The data set covers 8 films with (11-20) faces. Their ionisation energy and minimum direct gap are computed values, from PBE+D3 calculations run in VASP 6.6.1. Structures were taken as relaxed with PBE prior to the calculations reported here.

<table>
<tr><th>crystal</th><th>crystal structure</th><th>film</th><th>ionisation energy (eV)</th><th>minimum direct gap (eV)</th></tr>
<tr><td>LaAgO2(11-20)</td><td>R-3m</td><td>5.8 Å</td><td>3.93</td><td>2.27</td></tr>
<tr><td>Al2BiAs(11-20)</td><td>P3m1</td><td>8.6 Å</td><td>4.70</td><td>1.18</td></tr>
<tr><td>MgGeN2(11-20)</td><td>P3m1</td><td>6.5 Å</td><td>5.07</td><td>0.99</td></tr>
<tr><td>CuCl(11-20)</td><td>wurtzite</td><td>7.7 Å</td><td>5.09</td><td>1.42</td></tr>
<tr><td>InAlN2(11-20)</td><td>P3m1</td><td>6.7 Å</td><td>5.42</td><td>1.12</td></tr>
<tr><td>Al3As2P(11-20)</td><td>P3m1</td><td>4.0 Å</td><td>5.76</td><td>2.21</td></tr>
<tr><td>MgCdSe2(11-20)</td><td>P3m1</td><td>6.5 Å</td><td>5.97</td><td>2.18</td></tr>
<tr><td>Ga2O3(11-20)</td><td>R-3</td><td>10.2 Å</td><td>7.64</td><td>2.05</td></tr>
</table>

At 7.64 eV, the ionisation energy of Ga2O3(11-20) is the highest in the table, whereas that of LaAgO2(11-20), at 3.93 eV, is the lowest. No consistent link between ionisation energy and minimum direct gap is apparent in these data.